## Crystals of four elements: calculated volume per atom and density

Calculations with PET-OMat-S in UPET have given us the volume per atom and density of 9 crystals of four elements, which are set out in the table below.

| crystal | structure | volume per atom (Å³) | density (g/cm³) |
|---|---|---|---|
| LaYGa4Pt4 | P4mm | 19.272 | 11.090 |
| AlGa3As2P2 | Pmm2 | 22.245 | 4.180 |
| Li2TiGeO5 | P4/nmm | 11.154 | 3.546 |
| BaCaV2O6 | P-6m2 | 13.460 | 4.630 |
| LaRu3SiSb | P-6m2 | 18.699 | 8.761 |
| NiPtSiGe | P4mm | 14.116 | 10.425 |
| Cu4Au3PdSn4 | Amm2 | 18.313 | 10.778 |
| Al4Ni4CuIr | Cm | 12.315 | 8.070 |
| KAlTeS | Pmm2 | 32.924 | 2.846 |

No consistent trend links the density to the volume per atom across these crystals. The relation used here is that density equals the mean atomic mass divided by the volume per atom, where a mass in u and a volume in Å³ give a density in g/cm³ once multiplied by 1.6605. For the rest of the table the mean volume per atom is 15.836 Å³, whereas for the 3 crystals that contain aluminium it is 22.495 Å³. The volume per atom ranges from 11.154 Å³ for Li2TiGeO5 up to 32.924 Å³ for KAlTeS.